### Crystals of space group P-4m2: volume per atom and elastic constant C13

This brief covers 12 crystals of space group P-4m2. Their volume per atom and elastic constant C13 were calculated with r2SCAN, run in VASP.

```
crystal      volume per atom (Å³)  C13 (GPa)
GaBSb2                      23.20      45.97
Si7Sn                       21.70      56.49
TlCuTe2                     31.53      36.92
AlGaIn2Sb4                  32.08      35.79
In2SbN                      24.01      61.65
TlCuSe2                     25.75      46.12
In3AuSb2Te2                 34.33      37.57
GaInBi2                     35.26      30.41
Si3C                        14.69      82.34
CsYCdN2                     24.81      11.87
AlInB2N4                     9.02     165.22
Al2GaInSb4                  30.71      39.12
```

Values of volume per atom range from 9.02 Å³ for AlInB2N4 to 35.26 Å³ for GaInBi2. On the whole, the elastic constant C13 falls as the volume per atom rises. In3AuSb2Te2 and CsYCdN2 run against this: In3AuSb2Te2 has the larger volume per atom (34.33 Å³ against 24.81 Å³), yet its elastic constant C13 is higher, 37.57 GPa against 11.87 GPa. Of the entries, 3 contain nitrogen. Their mean volume per atom is 19.28 Å³, compared with 27.69 Å³ for the others.